### Computed mean nearest-neighbour distance and density: crystals of space group P6_3/mmc

We calculated the mean nearest-neighbour distance and density for 10 crystals of space group P6_3/mmc and collected the results in the table below. The method was PET-OMat-S, and the program was UPET. The mean atomic mass depended only on the formula, so it was not part of the calculated results.

```
crystal   mean nearest-neighbour distance (Å)  density (g/cm³)  mean atomic mass (u)
Ta2Al3C4                                2.064            8.002                  54.5
MnMoN2                                  2.103            7.948                  44.7
Nb4SiC3                                 2.281            7.082                  54.5
TiGe                                    2.533            4.586                  60.2
Nb2Al3Ir                                2.622            8.060                  76.5
Pt                                      2.800           20.688                 195.1
LiAg3                                   2.866            8.027                  82.6
Sc2Al                                   2.911            3.035                  39.0
Zr3Bi                                   3.140            8.665                 120.7
LaMg2                                   3.222            3.685                  62.5
```

The highest density in the table belonged to Pt, with 20.688 g/cm³, and the lowest to Sc2Al, with 3.035 g/cm³. When we sorted the crystals by mean atomic mass, the density mostly rose along with it: where the mean atomic mass was higher, the density was usually higher too. The trend did not hold for every pair. LaMg2 had the higher mean atomic mass (62.5 u against 44.7 u), yet its density (3.685 g/cm³) was lower than that of MnMoN2 (7.948 g/cm³). Density is the mean atomic mass divided by the volume per atom. For LaMg2, the volume per atom was 28.17 Å³, and for MnMoN2 it was 9.34 Å³. That was enough to make LaMg2 the less dense of the two, even though its atoms were heavier.